### How point defects in crystals that contain tantalum differ in change in volume per atom, distance to the site's neighbours and density of states near the Fermi level

Calculations with PBEsol in GPAW 26.7.0 give the change in volume per atom, distance to the site's neighbours and density of states near the Fermi level of 14 point defects in crystals that contain tantalum, collected in the table below.

| crystal | crystal structure | defect | change in volume (%) | mean distance to neighbours (Å) | DOS within 0.4 eV of the Fermi level (states/eV per atom) |
|---|---|---|---|---|---|
| TaGe2 | P6_222 | Sb-doped, cell of 27 atoms | 1.65 | 2.846 | 0.329 |
| TaMnSi | P-62m | Ga-doped, cell of 27 atoms | 0.64 | 2.496 | 0.686 |
| TiTaAlC | P-3m1 | 25% Nb | 0.29 | 2.174 | 0.328 |
| TaMoCN | P3m1 | 25% O | 0.77 | 2.281 | 0.386 |
| TaCo2Mo | Cmmm | 25% Pd | 4.44 | 2.684 | 0.893 |
| TiTaAl6 | P4/mmm | W-doped, cell of 32 atoms | -0.84 | 2.801 | 0.292 |
| Ta8N5 | P4/mmm | 12.5% Sb | 3.79 | 2.238 | 0.473 |
| TaVH | Cm | 12.5% Nb | -0.11 | 2.047 | 0.620 |
| TaNbC | P3m1 | P-doped, cell of 27 atoms | 2.84 | 2.327 | 0.409 |
| Ta2WMo | C2/m | 20% Bi | 2.48 | 2.877 | 0.707 |
| TaWMoP3 | Cm | 5.56% C | -1.46 | 2.349 | 0.430 |
| Zr2TaC | P6_3/mmc | 25% O | -0.79 | 2.270 | 0.812 |
| Ta3W4Mo | Pmm2 | 16.7% Nb | -0.07 | 2.855 | 0.770 |
| TaNbC2 | R-3m | W-doped, cell of 28 atoms | -0.54 | 2.206 | 0.344 |

In this table, change in volume per atom and density of states near the Fermi level show no clear relation to each other. Looking at density of states near the Fermi level alone, TaCo2Mo with 25% Pd leads with 0.893 states/eV per atom, and W-doped TiTaAl6 trails with 0.292 states/eV per atom.